The table lists the maximum zone-centre phonon frequency without LO shift, mean nearest-neighbour distance and Young's modulus of 16 crystals of four elements, calculated with PET-OMat-S in UPET. The mean atomic mass column follows directly from each formula and was not calculated.

```
crystal      structure  max. phonon at Γ, no LO shift (cm⁻¹)  mean nearest-neighbour distance (Å)  mean atomic mass (u)  Young's modulus (GPa)
ZrHfTiN3          C2/m                                   650                                 2.20                  59.9                 340.10
YSc3InN5           R3m                                   607                                 2.30                  40.9                 280.51
MnFe2Ni5Ir4       Pmmm                                   248                                 2.56                 102.4                 273.02
Al6CoPtRu4      P4/mmm                                   360                                 2.57                  68.3                 244.04
Co2PtIrSi4          Pm                                   422                                 2.32                  77.2                 221.86
Al6CoPtRh4      P4/mmm                                   391                                 2.58                  69.0                 192.23
HfTiSbP         P6_3mc                                   380                                 2.59                  94.8                 170.73
ScAl2In3N6          Cm                                   672                                 2.00                  44.0                 169.00
ScAlB2N4            Pm                                  1180                                 1.60                  18.7                 156.25
TiTaNbMo3         Cmm2                                   222                                 2.73                 101.6                 132.91
LaPrAl2Si2        Imm2                                   417                                 2.72                  65.0                 131.16
Ca6BiSbN2        Fm-3m                                   404                                 2.65                  59.9                 110.91
Al2GaPd2Pt        Cmmm                                   288                                 2.66                  88.6                 104.36
AlGaInP3          Imm2                                   419                                 2.42                  50.7                 102.56
CoPdRuSi6         I4mm                                   353                                 2.38                  48.3                  93.89
Mg2Cd3TeSe4         Cm                                   278                                 2.65                  82.9                  40.49
```

Where the mean atomic mass is higher, the maximum zone-centre phonon frequency without LO shift is mostly lower. Compare Co2PtIrSi4 with CoPdRuSi6: the mean atomic mass is 77.2 u against 48.3 u, so higher for Co2PtIrSi4, while the maximum zone-centre phonon frequency without LO shift of Co2PtIrSi4 is higher, 422 cm⁻¹ against 353 cm⁻¹. ScAlB2N4 has the highest maximum zone-centre phonon frequency without LO shift (1180 cm⁻¹), while TiTaNbMo3 has the lowest maximum zone-centre phonon frequency without LO shift (222 cm⁻¹).